### Crystals that contain silicon, calculated band gaps

The table lists band gaps for 6 crystals that contain silicon, calculated with PBEsol+D3 in GPAW 26.7.0. Before these calculations, each structure was relaxed with HSE06. Unlike the other columns, mean atomic mass is taken from the formula rather than calculated.

| crystal | structure | mean atomic mass (u) | band gap (eV) |
|---|---|---|---|
| Li6SiSn2F18 | P3 | 24.0 | 5.756 |
| Cu2HgSiTeSeS2 | Cm | 78.3 | 0.295 |
| Li2SiF6 | P321 | 17.3 | 8.348 |
| Si3Sn3N8 | Pm | 39.5 | 1.609 |
| Li6Si2SnF18 | P3 | 20.7 | 6.178 |
| Si3N4 | P6_3/m | 20.0 | 4.208 |

The largest band gap belongs to Li2SiF6 (8.348 eV), the smallest to Cu2HgSiTeSeS2 (0.295 eV). The band gap is mostly smaller where the mean atomic mass is higher. Against this tendency, the mean atomic mass of Li6SiSn2F18 exceeds that of Si3N4 (24.0 u against 20.0 u), while its band gap is larger: 5.756 eV against 4.208 eV. The PBEsol+D3 band gaps are usually smaller than measured values.